# Density and volume per atom computed for a set of crystals that contain oxygen

The table lists density and volume per atom for 16 crystals that contain oxygen, calculated with SevenNet-l3i5+D3(BJ) in SevenNet 0.13.0. The mean atomic mass depends only on the formula of a crystal and is therefore not part of the calculated results.

```
crystal    structure  density (g/cm³)  volume per atom (Å³)  mean atomic mass (u)
Hf2N2O           P-1            10.71                12.440                    80
ZrIn2PbO6        R32             7.60                13.642                    62
CsNaTa2O6     P4/mmm             7.74                13.175                    61
Ba2YSbO6       Fm-3m             6.34                15.226                    58
ZrHfO4            Pc             8.14                11.353                    56
InCuO2      P6_3/mmc             6.31                13.847                    53
Ba3SrO8         Immm             5.36                16.212                    52
ZrHfGe2O8      I-4m2             6.35                11.836                    45
Mg3PbO4         I4mm             4.43                16.128                    43
CaSnO3          Pnma             5.45                12.590                    41
SrMnO3        C222_1             5.24                12.072                    38
GeO2             R32             3.05                18.994                    35
ZrSiGe2O8       Imm2             5.42                10.021                    33
LiGaO2        P4/mmm             5.37                 8.401                    27
Mg4ZnO5         C2/m             4.27                 9.443                    24
CO2              R32             2.64                 9.217                    15
```

In density, the table spans from CO2, at 2.64 g/cm³, up to Hf2N2O, at 10.71 g/cm³. In most pairs of crystals, the one with the higher mean atomic mass also has the higher density. A departure from this pattern is seen for Mg3PbO4 and ZrSiGe2O8. Their mean atomic masses are 43 u and 33 u, so Mg3PbO4 has the higher mean atomic mass, but the densities are 4.43 g/cm³ and 5.42 g/cm³, so the density of Mg3PbO4 is lower. Mg3PbO4 is less dense than ZrSiGe2O8 even though its atoms are heavier on average. The reason is that the volume per atom of Mg3PbO4 is 16.128 Å³, compared with 10.021 Å³ for ZrSiGe2O8, and in the ratio that defines density this larger volume wins out. Here, too, the tendency does not hold. For Ba3SrO8, the mean atomic mass is higher than for CaSnO3 (52 u and 41 u), whereas the density is lower (5.36 g/cm³ and 5.45 g/cm³). Among the 3 crystals that contain hafnium, the density averages 8.40 g/cm³. For the remaining crystals, the average is 5.32 g/cm³.